The table lists the formation energy, lattice parameter a and maximum atomic spin moment of 6 crystals of space group Imma, calculated with PBE+U in VASP 6.6.1.

```
crystal,formation energy (eV/atom),a (Å),max. spin moment of an atom (μB)
CrAlFeO4,-2.54,5.83,3.7
LiFeSbO4,-1.96,6.08,3.8
Li2FeHgF7,-2.54,7.20,4.4
NaCaNi2F7,-2.99,7.24,1.8
CsCaVF6,-3.58,7.86,1.9
CsCaMnF6,-3.38,7.88,3.8
```

CsCaMnF6 has the largest lattice parameter a in the table, 7.88 Å. The smallest is that of CrAlFeO4, 5.83 Å. Crystals with a larger lattice parameter a tend to have a lower formation energy.

A deviation: LiFeSbO4 has lattice parameter a 6.08 Å and formation energy -1.96 eV/atom, while CrAlFeO4 has lattice parameter a 5.83 Å and formation energy -2.54 eV/atom. Although the lattice parameter a of LiFeSbO4 is larger, its formation energy is higher. For the 3 members that contain calcium, the mean lattice parameter a is 7.66 Å. For all other members it is 6.37 Å.